## Comparison of maximum shift of a host atom and defect formation energy across point defects in crystals that contain nitrogen

The table lists the maximum shift of a host atom and defect formation energy of 13 point defects in crystals that contain nitrogen, calculated with MACE-MPA-0 in MACE.

| crystal | crystal structure | defect | max. shift of a host atom (Å) | defect formation energy (eV) |
|---|---|---|---|---|
| ScInN2 | P3m1 | Sc-on-In antisite (site 1 of 3), cell of 36 atoms | 0.1 | −4.4 |
| Zr4CN3 | R-3m | N-on-C antisite, cell of 32 atoms | 0.0 | −1.7 |
| Ti2N | I4_1/amd | H interstitial, cell of 31 atoms | 0.0 | −0.8 |
| ZrN | NiAs type | O interstitial, cell of 37 atoms | 0.3 | −0.6 |
| ScGaIn2N4 | P3m1 | H interstitial, cell of 33 atoms | 0.6 | 0.6 |
| In3AsPN | P3m1 | As vacancy, cell of 23 atoms | 0.5 | 1.2 |
| Ga2AsN | Cm | N vacancy (site 1 of 4), cell of 31 atoms | 0.9 | 1.3 |
| Li16Nb2N8O | R-3 | N interstitial, cell of 28 atoms | 0.7 | 1.6 |
| Nb2Mo2CN3 | P3m1 | Mo vacancy (next to 6 N), cell of 31 atoms | 0.2 | 2.1 |
| Si3Ge3N8 | Imm2 | O interstitial, cell of 29 atoms | 0.5 | 2.4 |
| Si9Ge3N16 | P1 | N vacancy (site 7 of 16), cell of 27 atoms | 0.2 | 3.8 |
| AlBN2 | P-4m2 | Al vacancy, cell of 31 atoms | 0.2 | 4.7 |
| Ti4C3N | R-3m | Ti vacancy (next to 6 C), cell of 31 atoms | 0.1 | 7.3 |

Averaged over the 3 crystals that contain carbon, the maximum shift of a host atom is 0.1 Å. The remaining crystals average 0.4 Å. Within this set, the maximum shift of a host atom does not follow the defect formation energy in any recognizable way.

All defects are taken as neutral, and their energies are for atoms exchanged with the pure elements.